Calculations with HSE06 in VASP gave the band gaps shown below for 13 crystals of three elements. The crystal structures were relaxed beforehand with a different method, PBE. The column for mean atomic mass follows directly from each formula and involves no calculation of the crystal.

| crystal | mean atomic mass (u) | band gap (eV) |
|---|---|---|
| CsCuI3 (P6_3/mmc) | 115 | 0.000 |
| Hg7Te5Se2 (R3m) | 157 | 0.000 |
| CdSn2S3 (P-3m1) | 74 | 0.637 |
| Cd4TeSe3 (P3m1) | 102 | 0.920 |
| NaBiTe2 (P3m1) | 122 | 1.383 |
| GaInP2 (Pmn2_1) | 62 | 1.667 |
| NaGeN (P6_3mc) | 37 | 2.455 |
| LiCuCl2 (P4/mmm) | 35 | 2.468 |
| NbVO5 (Pmc2_1) | 32 | 2.675 |
| PbZrO3 (Amm2) | 69 | 3.713 |
| Zr3TiO8 (P-43m) | 37 | 5.081 |
| LiTaO3 (C2/m) | 47 | 5.825 |
| ScAlO3 (R3c) | 24 | 6.617 |

Crystals with a larger band gap mostly have a lower mean atomic mass. PbZrO3 departs from the tendency relative to NaGeN: a larger band gap (3.713 eV against 2.455 eV) with a higher mean atomic mass (69 u against 37 u). Mean band gap: 4.782 eV for the 5 crystals that contain oxygen, 1.191 eV for the rest.